The values in the following table are the density of states near the Fermi level and maximum atomic spin moment of 7 point defects in crystals that contain iron. I obtained them from WC calculations carried out in FLEUR. Before these calculations I relaxed the crystal structures with a different method, PBEsol.

```
crystal     crystal structure                               defect  DOS within 0.4 eV of the Fermi level (states/eV per atom)  max. spin moment of an atom (μB)
Fe2NiPd                P4/mmm                               25% Co                                                        0.9                             2.740
Al2FeIr               Heusler                               25% Zn                                                        0.8                             0.835
Fe3Co2Ni               P4/mmm  Co-on-Ni antisite, cell of 24 atoms                                                        1.0                             2.735
AlFe3H                  Pm-3m                               25% Cd                                                        0.7                             2.168
FeNi3              Cu3Au type            W-doped, cell of 32 atoms                                                        0.9                             2.817
FeNi5Pt2               P4/mmm                                5% Pd                                                        1.2                             2.920
MnFeCo3Ni3              P-4m2                             16.7% Cu                                                        1.1                             2.824
```

I find the largest maximum atomic spin moment for FeNi5Pt2 with 5% Pd and the smallest for Al2FeIr with 25% Zn, at 2.920 μB and 0.835 μB respectively. I see a general tendency for the density of states near the Fermi level to be higher in crystals whose maximum atomic spin moment is larger. Compare W-doped FeNi3 and the Co-on-Ni antisite in Fe3Co2Ni. Although the maximum atomic spin moment of W-doped FeNi3 (2.817 μB) is larger than that of the Co-on-Ni antisite in Fe3Co2Ni (2.735 μB), the density of states near the Fermi level of W-doped FeNi3 (0.9 states/eV per atom) is lower than that of the Co-on-Ni antisite in Fe3Co2Ni (1.0 states/eV per atom). W-doped FeNi3 and MnFeCo3Ni3 with 16.7% Cu have nearly the same maximum atomic spin moment, 2.817 μB and 2.824 μB, but clearly different densities of states near the Fermi level: 0.9 states/eV per atom and 1.1 states/eV per atom.